Density and formation energy across crystals of space group P3

The table below has 11 crystals of space group P3 in it. The columns are density and formation energy. None of it is measured. It all comes from MACE-MPA-0 runs in MACE 0.3.16.

```
crystal	density (g/cm³)	formation energy (eV/atom)
HfTiSi2O8	2.76	-3.12
Hf3Ru3BiAs2	12.56	-0.54
RbKAl2Ge2O8	3.26	-2.42
KNaTeO3	3.57	-1.62
Ta2Nb3VN6	9.65	-0.93
LiAgI2O6	4.71	-0.79
LaYBr3Cl3	4.10	-2.28
Hf3GeO8	3.74	-3.02
GeSn3O8	3.32	-1.53
Ta4NbVN6	12.07	-0.97
SiGe3O8	2.91	-2.06
```

Put the density next to the formation energy. Mostly, when one goes up, so does the other. Here's an exception. The density of LaYBr3Cl3, 4.10 g/cm³, is higher than the 3.32 g/cm³ of GeSn3O8. Even so, the formation energy of LaYBr3Cl3 is lower: -2.28 eV/atom, where GeSn3O8 has -1.53 eV/atom. The density runs from 2.76 g/cm³ for HfTiSi2O8 up to 12.56 g/cm³ for Hf3Ru3BiAs2. Now group them. Crystals that contain oxygen: 7 of them, mean density 3.47 g/cm³. All the others: mean density 9.60 g/cm³.